Using UPET and PET-OMat-S, I worked out the mean nearest-neighbour distance and Debye temperature of 17 crystals of space group C2/m. The results are gathered in the table.

```
crystal      mean nearest-neighbour distance (Å)  elastic Debye temperature (K)
W6Mo                                      2.7536                         369.34
TiW4                                      2.7332                         312.36
Ni2AgAu                                   2.6799                         274.93
Ti2SiGe                                   2.6204                         386.54
Co7Rh                                     2.4815                         451.16
Co2Cu4Ag                                  2.4697                         334.02
Fe6Co                                     2.4552                         471.13
Ta2NbC3                                   2.2253                         560.39
Na2CoSnO4                                 2.1870                         488.19
Na2HfCoO4                                 2.1808                         456.38
Y2ScAl2InN6                               2.1789                         619.65
Ta6C5                                     2.1537                         470.16
Ti5SnN6                                   2.1511                         646.71
Ti5Al3N8                                  2.0592                         915.47
NbCr3C4                                   1.9950                         672.37
TiV2WO8                                   1.9582                         593.82
Ge3C                                      1.9485                         427.47
```

- If I sort the table by Debye temperature, Ti5Al3N8 comes out on top at 915.47 K and Ni2AgAu at the bottom at 274.93 K.
- As a rule of thumb, the mean nearest-neighbour distance and the Debye temperature pull in opposite directions here: where the mean nearest-neighbour distance is larger, the Debye temperature tends to be lower.
- The rule does not hold for Ta2NbC3 compared with Ge3C. Its mean nearest-neighbour distance is larger (2.2253 Å versus 1.9485 Å), but its Debye temperature is higher (560.39 K versus 427.47 K).
- Splitting the table in two, I get a mean Debye temperature of 727.28 K for the 3 crystals that contain nitrogen and of 447.73 K for the rest.

Keep in mind that calculations of this sort leave open whether all of these crystals can be made, and some exist only on paper.